### Computed values of formation energy, maximum zone-centre phonon frequency without LO shift, density and volume per atom for crystals of space group Pmm2

Listed here are the formation energy, maximum zone-centre phonon frequency without LO shift, density and volume per atom of 9 crystals of space group Pmm2, each value calculated with PBEsol in GPAW. Whether all of these crystals can actually be made is not settled by calculations like these, and some exist only on paper.

| crystal | formation energy (eV/atom) | max. phonon at Γ, no LO shift (cm⁻¹) | density (g/cm³) | volume per atom (Å³) |
|---|---|---|---|---|
| Hg4TeSe3 | −0.211 | 168.59 | 7.976 | 30.37 |
| BaZr2SnO6 | −2.941 | 694.11 | 6.134 | 14.47 |
| AlInBiAs | −0.068 | 309.70 | 5.950 | 29.70 |
| ScCuTeO | −1.413 | 439.87 | 5.938 | 17.62 |
| GaInSbAs | −0.144 | 226.66 | 5.573 | 28.40 |
| CdGeCS | 0.284 | 721.03 | 5.407 | 17.59 |
| Ge2SeS | −0.267 | 187.65 | 5.166 | 20.59 |
| Si2GeSn | 0.097 | 447.72 | 4.291 | 23.95 |
| RbYTeO | −1.776 | 386.75 | 4.059 | 32.52 |

As a rule, the volume per atom falls as the maximum zone-centre phonon frequency without LO shift rises in this table, though not in every case. I note RbYTeO and Ge2SeS as one departure from the rule. The maximum zone-centre phonon frequency without LO shift of RbYTeO (386.75 cm⁻¹) is higher than that of Ge2SeS (187.65 cm⁻¹), and still its volume per atom, 32.52 Å³, is larger than 20.59 Å³. Of the crystals listed, RbYTeO has the largest volume per atom (32.52 Å³) and BaZr2SnO6 the smallest volume per atom (14.47 Å³).